### Calculated change in volume per atom and distance to the site's neighbours for point defects in crystals that contain copper

Values of change in volume per atom and distance to the site's neighbours for 10 point defects in crystals that contain copper follow. They were calculated with r2SCAN in VASP.

| crystal | crystal structure | defect | change in volume (%) | mean distance to neighbours (Å) |
|---|---|---|---|---|
| ScInCu2O4 | P-3m1 | Cl-doped, cell of 32 atoms | 3.14 | 2.253 |
| VCu3S4 | I-42m | Ti-doped, cell of 32 atoms | 0.83 | 2.283 |
| SrCu2As2 | I4/mmm | Zn-doped, cell of 25 atoms | 1.80 | 2.513 |
| Cu3TeS3Cl | R3m | Br-doped, cell of 32 atoms | 0.76 | 2.566 |
| Ca3Cu8 | Im-3m | 6.25% Cd | 3.69 | 2.612 |
| In2CuAsSe2 | I-4m2 | Sb-doped, cell of 30 atoms | 1.38 | 2.656 |
| ScInCu2 | Heusler | Cd-doped, cell of 32 atoms | -0.10 | 2.750 |
| CuAuSn2 | P3m1 | 5.56% In | -0.26 | 2.759 |
| ZrCuSi2 | P4/nmm | 12.5% Hf | -0.34 | 2.858 |
| MgCu4Sn | F-43m | Al-doped, cell of 24 atoms | -0.72 | 2.910 |

At 3.69 %, the change in volume per atom of Ca3Cu8 with 6.25% Cd is the largest change in volume per atom in the table. At -0.72 %, that of Al-doped MgCu4Sn is the smallest change in volume per atom. On the whole, the distance to the site's neighbours is smaller where the change in volume per atom is larger. Ca3Cu8 with 6.25% Cd is an exception: its change in volume per atom is larger than that of Ti-doped VCu3S4 (3.69 % against 0.83 %), yet its distance to the site's neighbours is larger (2.612 Å against 2.283 Å).